For 9 crystals of three elements, the elastic constant C12, shear modulus and Fermi velocity were calculated with PBEsol, using GPAW 26.7.0. The results are gathered in the table below.

| crystal | C12 (GPa) | shear modulus (GPa) | mean Fermi velocity (×10⁵ m/s) |
|---|---|---|---|
| NiPtRu2 (P-6m2) | 223 | 106.5 | 3.08 |
| Al2FeRh (Heusler) | 135 | 115.3 | 3.93 |
| TaCo2Cu (P4/mmm) | 154 | 118.0 | 4.14 |
| PdPtTe2 (P-3m1) | 121 | 22.3 | 5.80 |
| AlCuTe2 (R-3m) | 23 | 10.8 | 5.99 |
| NiSiGe (half-Heusler) | 118 | 42.3 | 7.47 |
| LuIn2Ge (P4/mmm) | 54 | 31.1 | 7.55 |
| ZnPd2Bi (Heusler) | 118 | 10.5 | 7.88 |
| ZrHfN2 (R-3m) | 155 | 166.5 | 8.97 |

Of all the crystals listed, ZrHfN2 has the highest shear modulus, at 166.5 GPa. The lowest shear modulus belongs to ZnPd2Bi, at 10.5 GPa. Crystals with a higher shear modulus tend to have a higher elastic constant C12 as well. TaCo2Cu and NiPtRu2 are one example that goes against this tendency. TaCo2Cu has the higher shear modulus (118.0 GPa against 106.5 GPa), but its elastic constant C12 is lower: 154 GPa against 223 GPa.